Films that contain barium: ionisation energy, mean nearest-neighbour distance and band gap

The table lists the ionisation energy, mean nearest-neighbour distance and band gap of 16 films that contain barium. All values were calculated with r2SCAN in VASP 6.6.1.

```
crystal,crystal structure,film,ionisation energy (eV),mean nearest-neighbour distance (Å),band gap (eV)
BaSnS2(010),P2_1/c,18.1 Å,4.026,2.699,2.2
BaCl2(111),fluorite,8.5 Å,7.411,3.149,6.1
BaCeO3(001),Pnma,6.2 Å,5.034,2.239,2.4
BaCuO2(001),Cmcm,4.0 Å,3.873,2.016,0.6
Ba2Li2CS(11-20),P-6m2,8.3 Å,2.255,2.404,0.3
BaWO4(110),I4_1/amd,11.3 Å,7.354,1.934,4.7
BaBr2(001),Pnma,14.8 Å,6.597,3.242,5.0
Ba2YTaO6(110),Fm-3m,8.9 Å,5.466,2.149,2.7
BaO2(001),I4/mmm,13.5 Å,4.647,1.886,2.8
BaMgSi(100),P4/nmm,4.6 Å,1.913,2.842,0.5
BaCdAsF(100),P4/nmm,8.8 Å,3.586,2.618,1.3
BaNa2S2(11-20),P-3m1,9.1 Å,4.518,2.804,3.0
BaS(11-20),NiAs type,8.7 Å,4.293,3.050,2.6
BaAg2SnS4(010),I222,10.7 Å,5.601,2.516,1.6
BaSrF4(100),P4/nmm,6.3 Å,6.487,2.520,6.0
BaAgAs(11-20),P6_3/mmc,9.1 Å,3.428,2.800,0.7
```

The ionisation energy ranges from 1.913 eV for BaMgSi(100) to 7.411 eV for BaCl2(111). Band gap and ionisation energy mostly rise together. A larger band gap usually comes with a higher ionisation energy. Compare BaNa2S2(11-20) with BaAg2SnS4(010). The band gap of BaNa2S2(11-20) is larger, at 3.0 eV against 1.6 eV. But its ionisation energy is lower, at 4.518 eV against 5.601 eV.